We calculated the minimum direct gap and mean nearest-neighbour distance of 9 films with (010) faces that contain nitrogen. The calculations used PBEsol and were run in the unnamed code.

| crystal | crystal structure | film | minimum direct gap (eV) | mean nearest-neighbour distance (Å) |
|---|---|---|---|---|
| GeSn2N4(010) | P2_1/m | 6.6 Å | 0.4 | 1.8876 |
| Sc4AlN5(010) | Immm | 4.4 Å | 0.7 | 2.0938 |
| Ba2ZnAsN(010) | P2_1/m | 8.3 Å | 0.8 | 2.2335 |
| Sc5Al5In10As4N16(010) | – | 8 Å, As at the surface | 1.1 | 2.0310 |
| Sc3AlN4(010) | C2/m | 6.2 Å | 1.3 | 1.9796 |
| Ga3AsN2(010) | Cmc2_1 | 8.9 Å | 1.3 | 1.9838 |
| Si6P2N4O3(010) | – | 8 Å, P at the surface | 1.4 | 1.7067 |
| TiSiN2O(010) | Cc | 8.7 Å | 1.8 | 1.6929 |
| KCSN(010) | Pbcm | 6.6 Å | 4.3 | 1.6847 |

As a tendency, the mean nearest-neighbour distance is smaller in crystals whose minimum direct gap is larger. An exception to the trend: Sc5Al5In10As4N16(010) has a larger minimum direct gap than GeSn2N4(010) (1.1 eV against 0.4 eV), but a larger mean nearest-neighbour distance (2.0310 Å against 1.8876 Å). At the top of the range in minimum direct gap is KCSN(010), with 4.3 eV. At the bottom is GeSn2N4(010), with 0.4 eV.